# Computed effective hole mass, effective electron mass, minimum direct gap and formation energy for crystals of four elements

I computed the effective hole mass, effective electron mass, minimum direct gap and formation energy for 15 crystals of four elements with PBEsol, using VASP 6.6.1, and collect the results in the following table.

\begin{tabular}{lrrrrr}
\hline
crystal & structure & hole mass (mₑ) & electron mass (mₑ) & minimum direct gap (eV) & formation energy (eV/atom) \\
\hline
Al3In2SbAs4 & R3m & 0.1 & 0.04 & 0.28 & -0.2569 \\
GaB3P2N2 & P3m1 & 0.4 & 0.34 & 0.53 & -0.3494 \\
CsGeI2Br & Pmm2 & 0.1 & 0.19 & 0.54 & -1.1012 \\
Zn2Cd2TeSe3 & Pm & 0.2 & 0.07 & 0.68 & -0.5334 \\
AuMo2SbO8 & P2 & 1.2 & 1.43 & 0.92 & -1.5359 \\
Be2HgTe2Se & Imm2 & 0.2 & 0.23 & 0.94 & -0.3039 \\
AlGa5As3P3 & Cm & 0.2 & 0.10 & 1.04 & -0.3674 \\
Hf2NiPtSn2 & R3m & 0.5 & 0.77 & 1.11 & -0.8382 \\
NaLiCu2S2 & Immm & 1.1 & 0.42 & 1.63 & -0.6136 \\
ZrHf2Ge2O10 & R3m & 1.5 & 0.75 & 2.06 & -2.5896 \\
LuYBi2O6 & P3m1 & 0.5 & 0.45 & 2.13 & -2.4376 \\
K2YAuCl6 & Fm-3m & 0.7 & 0.37 & 2.61 & -1.6658 \\
CsNbWO6 & Imma & 1.6 & 0.79 & 3.00 & -2.5219 \\
La2GaInO6 & R3 & 1.6 & 0.44 & 3.75 & -2.5583 \\
Sc2HfSiO7 & Cm & 3.0 & 2.22 & 4.67 & -3.3835 \\
\hline
\end{tabular}

Of the crystals in the table, 6 contain oxygen. Their mean effective hole mass is 1.6 mₑ, against 0.4 mₑ for the remaining ones. Crystals with a larger effective hole mass mostly have a larger effective electron mass as well. Not every pair follows this. For La2GaInO6 the effective hole mass is 1.6 mₑ and for Hf2NiPtSn2 it is 0.5 mₑ, so La2GaInO6 has the larger effective hole mass, yet the effective electron mass of La2GaInO6, 0.44 mₑ, is smaller than that of Hf2NiPtSn2, 0.77 mₑ.